## Data: maximum shift of a host atom and defect formation energy of point defects in crystals that contain hafnium

The following 10 point defects in crystals that contain hafnium are listed with their maximum shift of a host atom and defect formation energy, as calculated in UPET 0.3.1 with PET-OMat-S.

```
crystal,crystal structure,defect,max. shift of a host atom (Å),defect formation energy (eV)
Cs2HfI6,Fm-3m,"Hf vacancy, cell of 35 atoms",1.8,6.81
HfPbO3,Pbam,"Hf vacancy, cell of 39 atoms",0.8,13.80
Zr2HfN3,P-3m1,"C interstitial, cell of 37 atoms",0.7,4.23
HfTiN2,P-6m2,"B interstitial, cell of 37 atoms",0.6,3.62
ZrHf3O8,P2/m,"Hf vacancy (site 1 of 2), cell of 23 atoms",0.5,16.97
ZrHf2MoPb2,Immm,"Zr vacancy, cell of 35 atoms",0.3,2.07
Hf2Mo2C3,R3m,"C vacancy (site 1 of 3), cell of 27 atoms",0.1,1.70
ZrHf5N6,P-6m2,"Hf vacancy (site 3 of 3), cell of 47 atoms",0.1,3.81
HfTiO4,C2/m,"Hf-on-Ti antisite, cell of 36 atoms",0.1,-1.42
HfPdSi,Pnma,"Pd-on-Hf antisite, cell of 24 atoms",0.1,1.47
```

As a tendency, defect formation energy is higher in crystals whose maximum shift of a host atom is larger. Against the tendency: maximum shift of a host atom 1.8 Å for the Hf vacancy in Cs2HfI6 and 0.5 Å for the Hf vacancy in ZrHf3O8, defect formation energy 6.81 eV and 16.97 eV. The defect formation energy of the Hf vacancy in Cs2HfI6 is thus lower despite its larger maximum shift of a host atom.